## A look at maximum shift of a host atom and defect formation energy in point defects in crystals that contain hafnium

For 13 point defects in crystals that contain hafnium, the maximum shift of a host atom and defect formation energy listed here come from calculations with SevenNet-0+D3(BJ), carried out in SevenNet 0.13.0.

```
crystal    crystal structure                                                                                         defect  max. shift of a host atom (Å)  defect formation energy (eV)
HfTiS4                 P-3m1                                                            Ti-on-Hf antisite, cell of 24 atoms                            0.1                          0.84
HfO2                  Pca2_1                                                      O vacancy (3-fold site), cell of 23 atoms                            0.1                          7.41
Hf2BrN2Cl                R3m                                                      N vacancy (site 2 of 2), cell of 23 atoms                            0.1                          4.09
SrHfO3                  Pnma                                                      O vacancy (site 1 of 2), cell of 39 atoms                            0.1                          7.91
HfSi4GeN8                I-4                                                               H interstitial, cell of 29 atoms                            0.2                          0.20
ZrHf3S8                P-3m1                                                      S vacancy (site 2 of 4), cell of 35 atoms                            0.2                          3.30
Hf3N4                  I-43d                                                              Li interstitial, cell of 29 atoms                            0.2                          2.62
ZrHf3O8                 Pmm2                                                              Zr interstitial, cell of 25 atoms                            0.3                          5.10
ZrHfO4                 P-4m2                                                                   Hf vacancy, cell of 23 atoms                            0.4                         16.32
Hf2SiGeO8                I-4                                                     O vacancy (next to 1 Ge), cell of 23 atoms                            0.4                          4.31
HfSnO4                  Cmmm  O vacancy (next to 2 Hf and 1 Sn), −0.75% biaxial strain in the (001) plane, cell of 23 atoms                            0.7                          5.24
HfSnSe4                P-3m1                                                                   Sn vacancy, cell of 23 atoms                            1.1                          2.61
HfSeS                   P3m1                    Se interstitial, +1.5% biaxial strain in the (0001) plane, cell of 28 atoms                            1.2                          1.90
```

The defect formation energy and the maximum shift of a host atom show no clear connection in this table. The Li interstitial in Hf3N4 and the Sn vacancy in HfSnSe4 are almost identical in defect formation energy, at 2.62 eV and 2.61 eV, yet their maximum shift of a host atom differs clearly: 0.2 Å against 1.1 Å. At one end of the range stands the Hf vacancy in ZrHfO4, whose defect formation energy of 16.32 eV is the highest here. At the other end is the H interstitial in HfSi4GeN8, with 0.20 eV. All defects are taken as neutral, with energies given for atoms exchanged with the pure elements.